### A table of crystals that contain iodine with their minimum direct gap, volume per atom, density and effective electron mass

Here are 13 crystals that contain iodine together with their minimum direct gap, volume per atom, density and effective electron mass. These values are calculated, not measured: the method is r2SCAN, and the program is VASP 6.6.1.

| crystal | structure | minimum direct gap (eV) | volume per atom (Å³) | density (g/cm³) | electron mass (mₑ) |
|---|---|---|---|---|---|
| RbICl2 | R-3m | 2.71 | 33.6 | 3.5 | 1.055 |
| CsSbI4 | Cmmm | 1.70 | 54.8 | 3.8 | 0.592 |
| Li6PIO5 | F-43m | 6.24 | 11.4 | 3.1 | 0.524 |
| Li6I3N | P-3m1 | 2.75 | 19.9 | 3.6 | 0.386 |
| Cs2KInI6 | Fm-3m | 1.72 | 48.8 | 4.0 | 0.371 |
| Cd2Bi2S4IBr | Cm | 2.13 | 26.5 | 6.1 | 0.351 |
| Cs2SnI4BrCl | I4mm | 0.76 | 42.7 | 4.3 | 0.343 |
| K2Na2I2O | I4/mmm | 1.98 | 30.9 | 3.0 | 0.337 |
| BiSeI | Pnma | 1.89 | 35.1 | 6.5 | 0.334 |
| Ag2ICl | P3m1 | 1.37 | 31.0 | 5.1 | 0.269 |
| CsGeI2Br | Pmmm | 2.02 | 39.4 | 4.5 | 0.207 |
| CsPbIBr2 | P4/mmm | 1.79 | 45.0 | 4.6 | 0.188 |
| CsCdIBr2 | P4/mmm | 1.23 | 37.0 | 4.8 | 0.158 |

Here the two properties run against each other: where the volume per atom is larger, the minimum direct gap is usually smaller. Compare CsGeI2Br and Ag2ICl. CsGeI2Br has the larger volume per atom, 39.4 Å³ against 31.0 Å³. But its minimum direct gap, 2.02 eV, is larger than the 1.37 eV of Ag2ICl. Reading down the minimum direct gap column, Li6PIO5 has the largest value at 6.24 eV, and Cs2SnI4BrCl has the smallest at 0.76 eV. The 6 crystals that contain caesium have a mean minimum direct gap of 1.54 eV. For the others, the mean is 2.72 eV.